# Data set: maximum zone-centre phonon frequency without LO shift, longitudinal speed of sound and Debye temperature of crystals of two elements

What follows is a table of maximum zone-centre phonon frequency without LO shift, longitudinal speed of sound and Debye temperature for 14 crystals of two elements, computed with UPET 0.3.1 at the PET-OMat-S level.

\begin{tabular}{lrrrr}
\hline
crystal & structure & max. phonon at Γ, no LO shift (cm⁻¹) & longitudinal speed of sound (km/s) & elastic Debye temperature (K) \\
\hline
Bi3Sb & Pm & 128.58 & 2.76 & 130.08 \\
Y3Pt4 & R-3 & 179.64 & 3.53 & 188.43 \\
ScCd2 & I4\_1/amd & 197.30 & 3.49 & 198.05 \\
TiRu & CsCl type & 214.14 & 6.44 & 485.61 \\
Cu4Pd & I4/m & 218.23 & 4.72 & 320.05 \\
CuIr & WC type & 232.83 & 4.57 & 316.65 \\
NbMo & P4/mmm & 246.78 & 5.58 & 330.63 \\
LaS & rock salt & 251.34 & 4.61 & 266.65 \\
NiAs2 & Pa-3 & 265.24 & 5.06 & 345.42 \\
Mg2Ni & I4/mcm & 280.90 & 5.34 & 370.63 \\
InP & zinc blende & 283.76 & 4.66 & 288.49 \\
Mg7Pd3 & Im-3m & 284.29 & 4.52 & 260.62 \\
TiAl2 & fluorite & 324.50 & 5.78 & 287.88 \\
WN & WC type & 387.66 & 5.92 & 450.23 \\
\hline
\end{tabular}

The longitudinal speed of sound ranges from 2.76 km/s for Bi3Sb up to 6.44 km/s for TiRu. A higher longitudinal speed of sound mostly goes together with a higher Debye temperature in this set, with some exceptions. One departure from this trend is TiAl2: its longitudinal speed of sound of 5.78 km/s is higher than that of Cu4Pd (4.72 km/s), yet its Debye temperature, 287.88 K, is lower than the 320.05 K of Cu4Pd.